Calculated volume per atom and maximum zone-centre phonon frequency without LO shift of crystals that contain tantalum

This table gives calculated values of the volume per atom and maximum zone-centre phonon frequency without LO shift for 12 crystals that contain tantalum. The calculations used PBE as implemented in VASP 6.6.1.

```
crystal                    volume per atom (Å³)  max. phonon at Γ, no LO shift (cm⁻¹)
TaMoN2 (Pmm2)                              10.6                                600.16
TaNb3N4 (Pmm2)                             10.7                                575.34
ScTaH2 (Pmmm)                              11.5                               1447.25
TaNbAg2O6 (R-3)                            12.4                                863.20
KNaTaNbO6 (Pmmm)                           12.8                                863.90
K2TaNbO6 (Pmm2)                            13.2                                789.83
Na2TaBiO6 (P4/mmm)                         13.6                                727.45
TaPbO3 (cubic perovskite)                  13.6                                523.17
TaNb3As2P2 (Cm)                            16.8                                378.05
Ta2Ir (I4/mcm)                             17.6                                253.74
Ta2Ag (CdI2 type)                          18.3                                143.44
TaCu3Se4 (P-43m)                           23.6                                270.13
```

The maximum zone-centre phonon frequency without LO shift and the volume per atom broadly move in opposite directions: where the maximum zone-centre phonon frequency without LO shift is higher, the volume per atom is mostly smaller. KNaTaNbO6 and TaMoN2 go against this tendency. The maximum zone-centre phonon frequency without LO shift of KNaTaNbO6 is higher (863.90 cm⁻¹ against 600.16 cm⁻¹), while its volume per atom is larger: 12.8 Å³ against 10.6 Å³. K2TaNbO6 is another exception: it has the higher maximum zone-centre phonon frequency without LO shift (789.83 cm⁻¹ against 575.34 cm⁻¹ for TaNb3N4), yet its volume per atom is larger, at 13.2 Å³ compared with 10.7 Å³. The largest volume per atom in the table belongs to TaCu3Se4 (23.6 Å³), the smallest to TaMoN2 (10.6 Å³).